**Computed band gaps across crystals that contain silicon**

For 8 crystals that contain silicon, the table gives band gaps. The values come from LDA calculations that I run in GPAW with local orbitals. The geometries are those relaxed with r2SCAN, a separate step with another method. Unlike the other columns, the mean atomic mass follows directly from the formula.

| crystal | mean atomic mass (u) | band gap (eV) |
|---|---|---|
| SiO2 (P6_222) | 20.03 | 5.80 |
| SiGeO4 (Cc) | 27.45 | 4.67 |
| Mg2SiGeO6 (Cc) | 24.53 | 3.31 |
| MgBeSi2As4 (I-4) | 48.65 | 1.16 |
| Si3Ge (Pmc2_1) | 39.22 | 0.27 |
| Si7Sn (P-4m2) | 39.41 | 0.27 |
| Si7C (P3m1) | 26.08 | 0.00 |
| Si5C7 (Pm) | 18.71 | 0.00 |

In this table, the band gap does not follow the mean atomic mass in any clear way. Averaged over the crystals that contain oxygen, 3 in all, the band gap is 4.59 eV. For the rest it is 0.34 eV.